Calculations with r2SCAN+rVV10 in VASP were made for 17 crystals of space group R-3m, and the band gap, mean nearest-neighbour distance and density obtained from them are listed below.

```
crystal     band gap (eV)  mean nearest-neighbour distance (Å)  density (g/cm³)
MgZrN2               1.41                                2.235            5.233
ZrS2                 1.23                                2.565            3.438
LaOF                 4.65                                2.461            6.115
Mo2PSe2              0.00                                2.490            6.651
CdBr2                3.34                                2.786            5.229
Li3VNi3O8            0.00                                1.940            4.625
GaInN2               1.07                                2.189            8.047
HfNCl                2.48                                2.311            7.521
Bi2Te2S              0.56                                3.019            7.335
TiWN2                0.00                                2.118           11.060
HfS2                 1.44                                2.537            5.500
SrCa2P2O8            6.17                                1.735            3.921
Zr2Ti4NbN7           0.00                                2.170            6.458
GeBiSbTe4            0.59                                3.007            6.796
Ta2Nb2MoC5           0.00                                2.217           10.638
TiS2                 0.18                                2.420            2.932
Y2C                  0.00                                2.483            4.578
```

The band gap and the density did not show any clear connection here.